The table below lists the effective electron mass and minimum direct gap of 9 crystals that contain phosphorus, calculated with LDA in VASP. Before these calculations, all structures were relaxed using r2SCAN. The mean atomic mass is determined by the formula and does not depend on the calculations.

```
crystal	electron mass (mₑ)	mean atomic mass (u)	minimum direct gap (eV)
AlIn4P5 (R3m)	0.064	64	0.72
Cd2SiSnP4 (I-4)	0.093	62	0.99
Al3Ga2InP6 (P3m1)	0.148	43	1.00
Al4AsP3 (Amm2)	0.304	34	1.34
B5As2P3 (R3m)	0.317	30	2.60
Al4GaAsP4 (R3m)	0.327	38	1.70
Sr3Si2P4 (C2/c)	0.397	49	1.01
B2PN (R3m)	0.399	17	1.54
RbPF6 (R-3)	0.566	29	7.26
```

The largest effective electron mass here is that of RbPF6, 0.566 mₑ, and the smallest is found for AlIn4P5, 0.064 mₑ. The effective electron mass and the minimum direct gap broadly move together. A crystal with a larger effective electron mass will usually have a larger minimum direct gap, though not always. The trend does not hold everywhere. Compare Sr3Si2P4 and B5As2P3, with an effective electron mass of 0.397 mₑ and 0.317 mₑ respectively. Although Sr3Si2P4 has the larger effective electron mass, its minimum direct gap of 1.01 eV is smaller than the 2.60 eV found for B5As2P3. The mean effective electron mass is 0.211 mₑ among the 4 crystals that contain aluminium and 0.354 mₑ among the remainder.

Calculations of this kind do not tell us whether all of these crystals can actually be made, and some of them exist only on paper.